### Computed mean nearest-neighbour distance and surface energy for films with (11-20) faces

Below are the mean nearest-neighbour distance and surface energy of 15 films with (11-20) faces. All values were calculated with MACE-MPA-0+D3(BJ) in MACE.

| crystal | crystal structure | film | mean nearest-neighbour distance (Å) | surface energy (J/m²) |
|---|---|---|---|---|
| CdHgTeSe(11-20) | R3m | 6.8 Å | 2.6829 | 0.323 |
| CdHgSeS(11-20) | P3m1 | 6.5 Å | 2.5560 | 0.380 |
| AlAs(11-20) | wurtzite | 10.0 Å | 2.4328 | 0.830 |
| ZnSe(11-20) | R3m | 10.0 Å | 2.4181 | 0.536 |
| Al2SbP(11-20) | P3m1 | 6.1 Å | 2.4078 | 0.684 |
| AlInP2(11-20) | R3m | 8.1 Å | 2.3859 | 0.878 |
| Ga3B2SbAs4(11-20) | R3m | 7.7 Å | 2.2648 | 0.470 |
| ScInN2(11-20) | P3m1 | 3.6 Å | 2.0252 | 1.543 |
| ZnCdO2(11-20) | R3m | 6.9 Å | 1.9886 | 0.906 |
| Mg2ZnCdO4(11-20) | P3m1 | 8.3 Å | 1.9747 | 1.265 |
| ScGaN2(11-20) | P3m1 | 8.5 Å | 1.9445 | 1.631 |
| MgZnO2(11-20) | P3m1 | 8.2 Å | 1.9404 | 1.479 |
| ScAlN2(11-20) | R-3m | 6.1 Å | 1.9277 | 2.862 |
| HfSiC2(11-20) | R3m | 6.6 Å | 1.8992 | 1.421 |
| CdSiN2(11-20) | R3m | 6.3 Å | 1.8221 | 0.855 |

Crystals with a higher surface energy mostly had a smaller mean nearest-neighbour distance. A counterexample was ScInN2(11-20) compared with CdSiN2(11-20). Its surface energy of 1.543 J/m² exceeded the 0.855 J/m² of CdSiN2(11-20), but its mean nearest-neighbour distance of 2.0252 Å was larger than the 1.8221 Å of CdSiN2(11-20). Another pair that did not follow the tendency was AlAs(11-20) and Ga3B2SbAs4(11-20). AlAs(11-20) had the higher surface energy (0.830 J/m² versus 0.470 J/m²), but its mean nearest-neighbour distance was larger, at 2.4328 Å against 2.2648 Å. For the crystals that contain scandium, 3 in all, the mean surface energy came to 2.012 J/m². The others averaged 0.836 J/m². The surface energy ranged from 0.323 J/m² for CdHgTeSe(11-20) to 2.862 J/m² for ScAlN2(11-20).